For 7 crystals that contain tungsten, the volume per atom, maximum zone-centre phonon frequency without LO shift and density were calculated with PET-OMat-S using UPET, and the results are collected in the table below.

| crystal | volume per atom (Å³) | max. phonon at Γ, no LO shift (cm⁻¹) | density (g/cm³) |
|---|---|---|---|
| ZrHf2WN4 (Cmmm) | 11.4 | 537.88 | 12.570 |
| AlCo6W (P-6m2) | 11.4 | 347.99 | 10.251 |
| Li12WMoN8 (P-4m2) | 10.0 | 891.49 | 3.602 |
| HfRuWN3 (I4mm) | 10.9 | 746.79 | 12.798 |
| NbW3Si7Ge (Cm) | 14.2 | 412.86 | 8.925 |
| RuW2 (P-3m1) | 15.6 | 180.18 | 16.680 |
| Ti2PtWSi4 (Pm) | 15.0 | 412.97 | 8.118 |

As a rule, though not in every case, the maximum zone-centre phonon frequency without LO shift is lower where the volume per atom is larger. Compare Ti2PtWSi4 with AlCo6W: the former has the larger volume per atom, at 15.0 Å³ against 11.4 Å³, but its maximum zone-centre phonon frequency without LO shift of 412.97 cm⁻¹ is higher than the 347.99 cm⁻¹ of AlCo6W. At 15.6 Å³, the volume per atom of RuW2 is the largest in the set. At the other end, Li12WMoN8 has a volume per atom of 10.0 Å³. The 3 crystals that contain nitrogen have a mean volume per atom of 10.8 Å³, compared with 14.1 Å³ for the rest. These results say nothing about whether every crystal listed can actually be made. Some are known only as calculated structures.